Below are the calculated volume per atom, minimum direct gap and formation energy of 10 crystals of space group P3m1 that contain tellurium. The calculations used rev-vdW-DF2 as implemented in VASP. The mean atomic mass in the table comes from the formula of each crystal rather than from the calculations.

| crystal | mean atomic mass (u) | volume per atom (Å³) | minimum direct gap (eV) | formation energy (eV/atom) |
|---|---|---|---|---|
| GeBiSb3Te7 | 128 | 32.054 | 0.2 | -0.146 |
| PbBi2Sb2Te7 | 147 | 33.766 | 0.2 | -0.211 |
| Ge3TeSeS | 76 | 23.597 | 0.5 | -0.221 |
| Ge2SnTeSe2 | 92 | 26.035 | 0.4 | -0.261 |
| WMo2Te4Se2 | 116 | 24.415 | 0.6 | -0.318 |
| YGeSb3Te7 | 118 | 31.962 | 0.4 | -0.385 |
| Mo4Te5Se3 | 105 | 23.400 | 0.8 | -0.394 |
| YInGe2Te5 | 110 | 30.148 | 0.7 | -0.484 |
| W4TeSe4S3 | 106 | 20.128 | 0.8 | -0.613 |
| Mo2TeS3 | 69 | 19.482 | 0.9 | -0.791 |

On the whole, formation energy and minimum direct gap move in opposite directions here: where the formation energy is higher, the minimum direct gap is mostly smaller. The tendency does not hold for Ge3TeSeS and YGeSb3Te7. Although the formation energy of Ge3TeSeS is higher (-0.221 eV/atom compared with -0.385 eV/atom), its minimum direct gap of 0.5 eV is larger than the 0.4 eV of YGeSb3Te7. The highest formation energy in the table belongs to GeBiSb3Te7 (-0.146 eV/atom), the lowest to Mo2TeS3 (-0.791 eV/atom). Among the 3 crystals that contain sulfur, the formation energy averages -0.542 eV/atom. For the remaining crystals, the average is -0.314 eV/atom.